Using the unnamed code, the defect formation energy, density of states near the Fermi level and maximum shift of a host atom of 12 point defects in crystals that contain gold were calculated with PBE. The results are set out in the table below.

\begin{tabular}{lrrrrr}
\hline
crystal & crystal structure & defect & defect formation energy (eV) & DOS within 0.4 eV of the Fermi level (states/eV per atom) & max. shift of a host atom (Å) \\
\hline
Zr3HfIn6Au6 & I-42m & In vacancy (next to 6 Au, 1 Hf, 2 In and 3 Zr), cell of 31 atoms & 1.47 & 0.688 & 0.332 \\
CuAuSnBi & P3m1 & Cu vacancy, cell of 35 atoms & 0.03 & 0.416 & 0.165 \\
Fe2Ni2CuAu & Pm & Cu-on-Ni antisite (next to 2 Au, 1 Cu, 3 Fe and 6 Ni), cell of 36 atoms & 0.19 & 0.875 & 0.027 \\
MgAlAu2 & P6\_3/mmc & Au-on-Al antisite, cell of 32 atoms & 0.81 & 0.242 & 0.131 \\
Au3Pt5 & I4/mmm & Pt-on-Au antisite (next to 4 Au and 8 Pt), cell of 32 atoms & -0.12 & 0.978 & 0.029 \\
CuAgAu3Sn3 & Pm & Au vacancy (site 2 of 3), cell of 31 atoms & 0.52 & 0.451 & 0.224 \\
Sr4Au3PtAs4 & P6\_3/mmc & O interstitial, cell of 25 atoms & -2.26 & 0.168 & 0.277 \\
Cu8Ag3AuSn4 & Cm & Ag-on-Cu antisite (site 6 of 6), cell of 32 atoms & 0.13 & 0.301 & 0.122 \\
Au3Pd & Cu3Au type & Pd vacancy, cell of 31 atoms & 0.75 & 0.378 & 0.032 \\
Al5Ga3Au4 & P-43m & Ga-on-Au antisite, cell of 24 atoms & 1.20 & 0.299 & 0.088 \\
Ga2InAu2 & P6\_3/mmc & Ga vacancy, cell of 29 atoms & 0.87 & 0.382 & 0.108 \\
Ga8AuSb & C2 & Ga vacancy (3-fold site), cell of 29 atoms & 0.41 & 0.406 & 1.118 \\
\hline
\end{tabular}

Of all the crystals listed, the Pt-on-Au antisite in Au3Pt5 has the highest density of states near the Fermi level (0.978 states/eV per atom) and the O interstitial in Sr4Au3PtAs4 the lowest (0.168 states/eV per atom). Knowing the density of states near the Fermi level of a crystal in this table tells us little about its maximum shift of a host atom. Each defect is taken to be neutral, and its energy is calculated for atoms exchanged with the pure elements.